The 10 crystals that contain hafnium below are listed with their density of states near the Fermi level, volume per atom and formation energy, computed by PBE in VASP 6.6.1. The mean atomic mass is fixed by the formula and does not depend on the calculations.

```
crystal	structure	DOS within 0.2 eV of the Fermi level (states/eV per atom)	volume per atom (Å³)	formation energy (eV/atom)	mean atomic mass (u)
HfWS5	I4mm	0.48	34.974	-0.4644	75
Hf3Bi2S3	P-62m	0.24	24.365	-0.7873	131
YHf2Nb	Pmm2	1.02	23.141	0.2108	135
Sr3Hf3Al2C2	P-4m2	0.39	22.846	0.0975	88
ZrHfSe4	R-3m	0.33	22.295	-1.0098	98
ZrHfHg2Si2	P-3m1	0.73	19.039	0.0357	121
Hf2Ni2Sn	P4/mbm	0.44	16.989	-0.5674	119
Zr3HfC2N2	Cm	0.26	12.497	-1.4047	63
HfTi3CN3	Amm2	0.38	10.347	-1.5364	47
HfCr2CN2	P3m1	0.52	9.935	-0.6040	54
```

- Crystals with a higher formation energy tend to have a higher density of states near the Fermi level.
- Counter to this, Hf3Bi2S3 combines a higher formation energy than HfTi3CN3 (-0.7873 eV/atom against -1.5364 eV/atom) with a lower density of states near the Fermi level (0.24 states/eV per atom against 0.38 states/eV per atom).
- The density of states near the Fermi level is highest for YHf2Nb and lowest for Hf3Bi2S3, at 1.02 states/eV per atom and 0.24 states/eV per atom respectively.